Scope: 10 crystals that contain tellurium. Quantities: band gap, density and volume per atom. Method: SCAN+rVV10, run in VASP 6.6.1.

| crystal | band gap (eV) | density (g/cm³) | volume per atom (Å³) |
|---|---|---|---|
| Bi2Te3 (R3m) | 0.25 | 7.620 | 34.90 |
| ZnCd2Te3 (Imm2) | 1.11 | 5.805 | 32.08 |
| HgPbTe2 (P4/mmm) | 0.00 | 9.019 | 30.52 |
| MgZn2Al3Sb3Te3 (Cm) | 1.77 | 4.629 | 29.42 |
| In2Bi2Te3S3 (Pm) | 0.57 | 6.512 | 28.73 |
| HfTeSe (C2/m) | 0.00 | 7.585 | 28.10 |
| HgTe (rock salt) | 0.00 | 10.183 | 26.76 |
| GeTe2 (CdI2 type) | 0.00 | 6.785 | 26.74 |
| Mg2ZnTe3 (P-3m1) | 0.00 | 5.483 | 25.08 |
| BeTe (P-3m1) | 2.16 | 4.799 | 23.64 |

The density and the band gap tend to move in opposite directions. Where the density is higher, the band gap is mostly smaller. The tendency does not hold for Bi2Te3 and Mg2ZnTe3. Although Bi2Te3 has the higher density, 7.620 g/cm³ against 5.483 g/cm³, its band gap of 0.25 eV is larger than the 0.00 eV of Mg2ZnTe3.